rev-vdW-DF2 calculations in VASP 6.6.1 supply the change in volume per atom, distance to the site's neighbours and gap between filled and empty levels for the 6 point defects in crystals that contain chlorine of this table.

\begin{tabular}{lrrrrr}
\hline
crystal & crystal structure & defect & change in volume (\%) & mean distance to neighbours (Å) & gap between filled and empty levels (eV) \\
\hline
CrInCl2O2 & Pmm2 & Zn-doped, cell of 24 atoms & 0.60 & 2.26 & 0.00 \\
BeCl2 & Ibam & 25\% Te & 14.74 & 2.44 & 0.60 \\
CdCl2 & R-3m & Mg-doped, cell of 36 atoms & -0.83 & 2.53 & 3.33 \\
AgBiSCl2 & Cmcm & Sn-doped, cell of 30 atoms & -0.90 & 3.00 & 0.00 \\
SnCl2 & Pnma & Br-doped, cell of 24 atoms & 0.77 & 3.03 & 2.99 \\
BiSCl & Pnma & 25\% Sb & 6.09 & 3.06 & 0.00 \\
\hline
\end{tabular}

In this table, the gap between filled and empty levels and the change in volume per atom show no clear relation.